I ran PBE calculations in the unnamed plane-wave code for 10 carbon interstitials in crystals that contain carbon, and the table below gives the maximum shift of a host atom and defect formation energy that came out of them.

```
crystal   crystal structure                            defect  max. shift of a host atom (Å)  defect formation energy (eV)
Ti2HgC2                P4mm  C interstitial, cell of 41 atoms                           0.48                          1.89
C                   diamond  C interstitial, cell of 33 atoms                           0.63                         11.34
La2C3                 I-43d  C interstitial, cell of 41 atoms                           0.39                          3.00
TaC                  P6_3mc  C interstitial, cell of 37 atoms                           0.31                          1.80
HfNbW2C3                R3m  C interstitial, cell of 29 atoms                           0.13                         -0.13
Hf2CN                  C2/m  C interstitial, cell of 33 atoms                           1.34                          4.60
Ti3WC4                 R-3m  C interstitial, cell of 33 atoms                           0.48                          4.60
SiC                  P6_3mc  C interstitial, cell of 33 atoms                           0.91                          6.57
TaNbC                  P2/m  C interstitial, cell of 25 atoms                           0.12                         -0.76
ZrHfCN               Pmn2_1  C interstitial, cell of 33 atoms                           0.35                          2.98
```

The maximum shift of a host atom follows the defect formation energy fairly well, in the sense that crystals whose defect formation energy is higher mostly have a larger maximum shift of a host atom too. The C interstitial in C and the C interstitial in Hf2CN go against the trend. With a defect formation energy of 11.34 eV, the C interstitial in C lies above the C interstitial in Hf2CN at 4.60 eV, while its maximum shift of a host atom is smaller, at 0.63 Å against 1.34 Å. The highest defect formation energy belongs to the C interstitial in C and the lowest defect formation energy belongs to the C interstitial in TaNbC, with values of 11.34 eV and -0.76 eV. The defect energies are for neutral defects, with atoms exchanged with the pure elements.